Calculated density, formation energy and volume per atom of crystals of four elements

We calculated the density, formation energy and volume per atom of 10 crystals of four elements with MACE-MPA-0 in MACE 0.3.16. The table collects the results. The mean atomic mass is not computed but derived from the chemical formula.

```
crystal              mean atomic mass (u)  density (g/cm³)  formation energy (eV/atom)  volume per atom (Å³)
Nb2Co7WMo3 (R3m)                     82.3            10.45                     −0.0548                  13.1
HfSnPb2O6 (I4mm)                     80.8             9.32                     −2.1345                  14.4
Mn3Fe3Sn2N2 (P-4m2)                  59.8             8.25                     −0.1072                  12.0
Nd2HgGeO6 (P4/mmm)                   65.8             7.98                     −1.9160                  13.7
InAg5BiO6 (P312)                     73.8             7.94                     −0.7476                  15.4
BaCaZr2O6 (P4/mmm)                   45.6             5.08                     −3.3027                  14.9
Sr2Mg3InAg2 (I4mm)                   72.3             4.53                     −0.1396                  26.5
ZnAlNO (Pca2_1)                      30.6             4.47                     −1.5610                  11.4
SrMgTi2O6 (I4mm)                     30.4             3.65                     −3.0905                  13.8
Al2Ga2P3N (Cm)                       37.5             3.48                     −0.5328                  17.9
```

In general, the density is higher for crystals whose mean atomic mass is higher. InAg5BiO6 runs against this tendency: its mean atomic mass is higher than that of Mn3Fe3Sn2N2 (73.8 u vs. 59.8 u), but its density is lower (7.94 g/cm³ vs. 8.25 g/cm³). Since density is mean atomic mass over volume per atom, the larger volume per atom of InAg5BiO6 (15.4 Å³, compared with 12.0 Å³ for Mn3Fe3Sn2N2) outweighs its heavier atoms and makes it less dense. The density ranges from 3.48 g/cm³ for Al2Ga2P3N to 10.45 g/cm³ for Nb2Co7WMo3.

These calculations do not show whether all of these crystals can be made, and some exist only on paper.